# The distance to the site's neighbours and change in volume per atom of selected point defects in crystals that contain zinc, as calculated

Each row of the table corresponds to one of 8 point defects in crystals that contain zinc and gives its distance to the site's neighbours and change in volume per atom. The values were calculated with MACE-MPA-0 using MACE.

| crystal | crystal structure | defect | mean distance to neighbours (Å) | change in volume (%) |
|---|---|---|---|---|
| Mg5ZnSe6 | P4/mmm | Ga-doped, cell of 48 atoms | 2.76 | 0.3 |
| ZnCu2GeTe4 | I-42m | Au-doped, cell of 32 atoms | 2.74 | 0.1 |
| Mn2ZnSe4 | I4_1/amd | Mg-doped, cell of 28 atoms | 2.57 | 1.7 |
| Mg2ZnCdO4 | R3m | Bi-doped, cell of 32 atoms | 2.46 | 2.4 |
| Cu2ZnSnS4 | I-4 | Cr-doped, cell of 32 atoms | 2.35 | 0.2 |
| Mg2ZnO3 | I4/mmm | 10% Li, +1.6% biaxial strain in the (001) plane | 2.20 | -0.7 |
| MgZnAl4O8 | F-43m | Sn-doped, cell of 28 atoms | 2.10 | 3.7 |
| MgZnO2 | Cm | 8.33% N | 2.00 | 0.7 |

The change in volume per atom is largest for Sn-doped MgZnAl4O8, with 3.7 %, and smallest for Mg2ZnO3 with 10% Li, with -0.7 %. No clear trend connects the distance to the site's neighbours with the change in volume per atom here.